I calculated the volume per atom, band gap and Debye temperature of 6 crystals of three elements with PBE+rVV10L, using VASP, and put the results in the table below.

```
crystal          volume per atom (Å³)  band gap (eV)  elastic Debye temperature (K)
Zn2TeSe (P3m1)                  26.09           0.43                         232.79
Sc3GaGe (Pm-3m)                 24.98           0.00                         361.74
Ga2AsP (P-4m2)                  21.95           0.88                         370.36
Sc3GaSi (Pm-3m)                 24.29           0.00                         404.51
Sc3GaC (Pm-3m)                  17.85           0.00                         585.88
SiCO4 (F-43m)                   13.50           5.57                         796.89
```

SiCO4 has the highest Debye temperature in the table at 796.89 K, and Zn2TeSe has the lowest Debye temperature at 232.79 K. I see a tendency for a larger volume per atom to come with a lower Debye temperature, with a few entries that don't follow it. One case that doesn't fit is Sc3GaSi compared with Ga2AsP. The volume per atom of Sc3GaSi is 24.29 Å³ and that of Ga2AsP is 21.95 Å³, but the Debye temperature of Sc3GaSi (404.51 K) is higher than the 370.36 K of Ga2AsP. Going down the group (Sc3GaC 585.88 K, Sc3GaSi 404.51 K, Sc3GaGe 361.74 K), the Debye temperature falls at every step.